## Computed effective hole mass, minimum direct gap and formation energy of crystals that contain cadmium

For 10 crystals that contain cadmium, effective hole mass, minimum direct gap and formation energy were calculated with r2SCAN+D3(BJ) in the unnamed plane-wave code. The table sums up what came out. Mean atomic mass is listed for reference only. It comes from the formula, not from the calculations.

```
crystal,hole mass (mₑ),minimum direct gap (eV),mean atomic mass (u),formation energy (eV/atom)
ZnAl3GaCdO8 (R3m),1.1,3.593,33,-2.59
ZnCdSn2O4 (P4/nmm),0.6,1.272,60,-1.22
CdCl2 (P-4m2),1.1,3.496,61,-1.31
Zn4Cd4SeS7 (P3m1),0.5,1.754,63,-0.88
Zn3CdSe2S2 (R3m),0.3,1.850,66,-0.87
Zn2Cd4TeS5 (P3m1),0.3,0.733,72,-0.81
Rb4CdAsP (R3m),2.0,1.092,80,-0.48
Cd3SeS2 (Imm2),0.3,1.341,80,-0.81
Cd5Te2Se2S (R3m),0.3,0.456,101,-0.64
Cd4Te2SeS (P3m1),0.3,0.597,102,-0.62
```

Sorting by formation energy mostly sorts by minimum direct gap in reverse: crystals with a higher formation energy generally show a smaller minimum direct gap. Zn3CdSe2S2 goes against this: its formation energy is higher than that of ZnCdSn2O4 (-0.87 eV/atom against -1.22 eV/atom), yet its minimum direct gap is larger (1.850 eV against 1.272 eV). The 3 crystals that contain tellurium have a mean minimum direct gap of 0.595 eV, against 2.057 eV for the rest. For minimum direct gap, the range runs from 0.456 eV for Cd5Te2Se2S up to 3.593 eV for ZnAl3GaCdO8.